### Mean nearest-neighbour distance and bulk modulus of crystals of space group C2/m that contain germanium

For 7 crystals of space group C2/m that contain germanium we compute the mean nearest-neighbour distance and bulk modulus with MACE-MPA-0, using MACE, and collect the results in the table below. Calculations of this kind do not show whether all of these crystals can be made. Some of them exist only on paper.

```
crystal,mean nearest-neighbour distance (Å),bulk modulus (GPa)
GeSnSb4Te8,3.01,38.32
GeBiSbTe4,3.00,39.33
CaYAgGe,2.89,52.33
NbMnGe4,2.68,91.41
VW2Ge6,2.68,151.51
Hf2SiGeO8,1.87,212.71
WSiGe,2.63,233.97
```

GeSnSb4Te8 shows the largest mean nearest-neighbour distance in the table (3.01 Å), while Hf2SiGeO8 shows the smallest (1.87 Å). The table shows a general tendency for the bulk modulus to drop as the mean nearest-neighbour distance grows. Compare WSiGe with Hf2SiGeO8. The mean nearest-neighbour distance of WSiGe is larger (2.63 Å against 1.87 Å), while its bulk modulus is higher (233.97 GPa against 212.71 GPa).